The 15 crystals that contain titanium in this table are compared by volume per atom, density and formation energy. The calculations used LDA and were run in VASP. The mean atomic masses are determined by the formulas, not by the calculations.

```
crystal              volume per atom (Å³)  mean atomic mass (u)  density (g/cm³)  formation energy (eV/atom)
Ti4TaNbAl9Mo (Pmmm)                 15.34                 50.26              5.4                       -0.35
TiPb2BiO6 (Fm-3m)                   13.64                 76.72              9.3                       -1.89
Ti6AlSiC4 (P-6m2)                   11.84                 32.53              4.6                       -0.89
TiCu (P4/mmm)                       13.18                 55.71              7.0                       -0.07
TiIn2NiO6 (P-6m2)                   11.15                 43.22              6.4                       -2.10
Sr2ZrTiO6 (Fm-3m)                   12.62                 41.03              5.4                       -3.63
Ti2WMoC2 (P3m1)                     12.10                 66.59              9.1                       -0.51
TiSi2 (fluorite)                    16.57                 34.68              3.5                        0.08
HfTiGe2 (P-6m2)                     16.81                 92.90              9.2                       -0.47
EuTi2PbO6 (I-42m)                   11.51                 55.09              7.9                       -3.16
SrCaTi2O6 (I-42m)                   11.13                 31.94              4.8                       -3.59
ScTi6Mo (P-6m2)                     16.43                 53.51              5.4                        0.09
TiIrSi2 (P4/mmm)                    13.32                 74.06              9.2                       -0.61
HfTiPb2O6 (I4/m)                    12.53                 73.68              9.8                       -2.80
TiSiGe (C2/c)                       14.35                 49.53              5.7                       -0.58
```

The volume per atom ranges from 11.13 Å³ for SrCaTi2O6 to 16.81 Å³ for HfTiGe2. As a rule, a larger volume per atom goes with a higher formation energy, though not in every case. Compare TiPb2BiO6 (volume per atom 13.64 Å³, formation energy -1.89 eV/atom) with Ti2WMoC2 (volume per atom 12.10 Å³, formation energy -0.51 eV/atom). The volume per atom is larger for TiPb2BiO6, but the formation energy is lower, contrary to the tendency. TiIn2NiO6 and SrCaTi2O6 have nearly the same volume per atom (11.15 Å³ and 11.13 Å³) but clearly different formation energies (-2.10 eV/atom and -3.59 eV/atom).